## Calculated mean nearest-neighbour distance and formation energy of crystals that contain nitrogen

Here are the mean nearest-neighbour distance and formation energy I calculated for 18 crystals that contain nitrogen, using r2SCAN as implemented in VASP 6.6.1. The mean atomic mass is listed only for reference, since it follows from the formula rather than from the calculations.

| crystal | structure | mean nearest-neighbour distance (Å) | mean atomic mass (u) | formation energy (eV/atom) |
|---|---|---|---|---|
| B4SbN3 | Cm | 1.574 | 25.88 | -0.36 |
| ScAl2SiNO | R-3m | 2.070 | 26.17 | -1.44 |
| ZrNb2N3 | C2/m | 2.202 | 53.18 | -1.46 |
| HfV5N6 | P-6m2 | 2.075 | 43.10 | -1.29 |
| HfWMo2N4 | P3m1 | 2.191 | 76.28 | -0.70 |
| ScAlN2 | P4/mmm | 2.156 | 24.99 | -1.65 |
| YMgNO | P4/mmm | 2.257 | 35.80 | -2.35 |
| RuWN | P4/nmm | 2.308 | 99.64 | -0.07 |
| ZrZnAl2N4 | Pm | 1.922 | 33.32 | -1.30 |
| Zr5MoN6 | P-6m2 | 2.255 | 53.01 | -1.62 |
| Al4GaP4N | Imm2 | 2.187 | 31.56 | -0.70 |
| Al3GaPN3 | Cm | 1.959 | 27.96 | -1.01 |
| ZrNb4N5 | C2/m | 2.187 | 53.29 | -1.34 |
| Nb5N6 | P6_3/mcm | 2.149 | 49.87 | -1.34 |
| Hf3Ta2N5 | C2/m | 2.207 | 96.74 | -1.61 |
| TiWN | P4/nmm | 2.160 | 81.90 | -0.34 |
| MgZnIN | R3m | 2.391 | 57.65 | -0.41 |
| Ta2NbN3 | R32 | 2.224 | 82.80 | -1.36 |

The mean atomic mass and the mean nearest-neighbour distance broadly go together here, so that a higher mean atomic mass usually comes with a larger mean nearest-neighbour distance. An example that does not follow the pattern is TiWN, whose mean atomic mass of 81.90 u exceeds the 35.80 u of YMgNO, while the mean nearest-neighbour distance of TiWN (2.160 Å) is smaller than that of YMgNO (2.257 Å). The same happens with ZrZnAl2N4 and ScAlN2. At 33.32 u, ZrZnAl2N4 has a higher mean atomic mass than ScAlN2 (24.99 u), but its mean nearest-neighbour distance (1.922 Å) is still smaller than that of ScAlN2 (2.156 Å). Although the mean atomic mass of B4SbN3 (25.88 u) is close to that of ScAl2SiNO (26.17 u), the two crystals are quite far apart in mean nearest-neighbour distance, with 1.574 Å against 2.070 Å. The largest mean nearest-neighbour distance belongs to MgZnIN and the smallest mean nearest-neighbour distance belongs to B4SbN3, with values of 2.391 Å and 1.574 Å.